Computed values of minimum direct gaps: crystals of space group I4_1/a

Listed below are 6 crystals of space group I4_1/a with their minimum direct gaps, as obtained from evGW@r2SCAN calculations in VASP 6.6.1. The calculations used structures previously relaxed with r2SCAN. The mean atomic mass derives from the composition alone and was not part of the calculations.

```json
[
  {"crystal": "CaWSe4", "minimum direct gap (eV)": 1.791, "mean atomic mass (u)": 90},
  {"crystal": "LaNbSe4", "minimum direct gap (eV)": 2.078, "mean atomic mass (u)": 91},
  {"crystal": "LaNbS4", "minimum direct gap (eV)": 2.886, "mean atomic mass (u)": 60},
  {"crystal": "LaNbO4", "minimum direct gap (eV)": 7.041, "mean atomic mass (u)": 49},
  {"crystal": "CaWO4", "minimum direct gap (eV)": 7.090, "mean atomic mass (u)": 48},
  {"crystal": "RbReO4", "minimum direct gap (eV)": 8.389, "mean atomic mass (u)": 56}
]
```

Of all entries, RbReO4 has the largest minimum direct gap, 8.389 eV, and CaWSe4 the smallest minimum direct gap, 1.791 eV. The table shows a tendency for the mean atomic mass to be lower in crystals whose minimum direct gap is larger. The tendency does not hold in every case. Compare LaNbSe4 and CaWSe4: the former has the larger minimum direct gap (2.078 eV against 1.791 eV), but its mean atomic mass is higher (91 u against 90 u). Mean minimum direct gap: 7.507 eV for the 3 crystals that contain oxygen, 2.252 eV for the rest.